Table of density, mean nearest-neighbour distance and formation energy for crystals of space group Pmmm

The density, mean nearest-neighbour distance and formation energy shown for these 9 crystals of space group Pmmm come from LDA calculations run in SIESTA. No calculation is needed for the mean atomic mass, which the formula fixes.

| crystal | density (g/cm³) | mean nearest-neighbour distance (Å) | mean atomic mass (u) | formation energy (eV/atom) |
|---|---|---|---|---|
| Ru3W | 14.67 | 2.662 | 121.8 | 0.071 |
| FeCoNiPt | 13.24 | 2.517 | 92.1 | -0.108 |
| Cu2SeI2 | 5.27 | 2.427 | 92.0 | -0.122 |
| Ta2SiGe | 12.28 | 2.589 | 115.7 | -0.184 |
| TiAl3Ru2 | 6.64 | 2.544 | 55.2 | -0.517 |
| Co3PdSi8 | 5.40 | 2.300 | 42.3 | -0.524 |
| Co3PtSi8 | 6.31 | 2.302 | 49.7 | -0.571 |
| Al3NiRu2 | 7.59 | 2.499 | 57.0 | -0.723 |
| Ta2NbWO8 | 9.44 | 1.986 | 63.9 | -2.927 |

Ru3W has the highest formation energy in the table (0.071 eV/atom). The lowest belongs to Ta2NbWO8 (-2.927 eV/atom). Where the mean nearest-neighbour distance is larger, the formation energy is usually higher as well. One exception is Ta2SiGe. It has a larger mean nearest-neighbour distance than FeCoNiPt, 2.589 Å against 2.517 Å, but a lower formation energy, -0.184 eV/atom against -0.108 eV/atom. Likewise, TiAl3Ru2 does not follow the tendency relative to Cu2SeI2. Its mean nearest-neighbour distance is larger (2.544 Å against 2.427 Å), and its formation energy is nevertheless lower (-0.517 eV/atom against -0.122 eV/atom).